**A table of Fermi velocity and density of states near the Fermi level for crystals that contain zinc**

Using FLEUR MaX-R8.1 with LDA, the Fermi velocity and density of states near the Fermi level were calculated for 10 crystals that contain zinc. The table below shows what came out. Before these calculations, the crystal structures had been relaxed with PBE. The mean atomic mass in the table comes from the formula of each crystal, not from the calculations.

| crystal | structure | mean Fermi velocity (×10⁵ m/s) | DOS within 0.2 eV of the Fermi level (states/eV per atom) | mean atomic mass (u) |
|---|---|---|---|---|
| Zn2FeSi | Heusler | 2.600 | 1.05 | 53.67 |
| Ti2Zn | I4/mmm | 2.667 | 1.03 | 53.70 |
| YZn | CsCl type | 2.932 | 1.16 | 77.14 |
| ZnPt3 | Cu3Au type | 3.830 | 0.97 | 162.66 |
| Zn2TeSe | Amm2 | 4.876 | 0.27 | 84.33 |
| Zn2Pt | antifluorite | 10.358 | 0.29 | 108.61 |
| ZnGa2 | P4/mmm | 11.415 | 0.33 | 68.28 |
| ZnCu | CsCl type | 12.853 | 0.25 | 64.46 |
| ZnAg | CsCl type | 14.033 | 0.25 | 86.62 |
| ZnAl3 | Cu3Au type | 14.410 | 0.38 | 36.58 |

Of all the crystals in the table, ZnAl3 has the highest Fermi velocity, at 14.410 ×10⁵ m/s, and Zn2FeSi has the lowest Fermi velocity, at 2.600 ×10⁵ m/s. As a rule, crystals with a higher Fermi velocity have a lower density of states near the Fermi level, though the rule does not hold in every case. ZnAl3 does not follow this pattern. Its Fermi velocity of 14.410 ×10⁵ m/s is higher than the 4.876 ×10⁵ m/s of Zn2TeSe, yet its density of states near the Fermi level, 0.38 states/eV per atom, is higher than that of Zn2TeSe (0.27 states/eV per atom).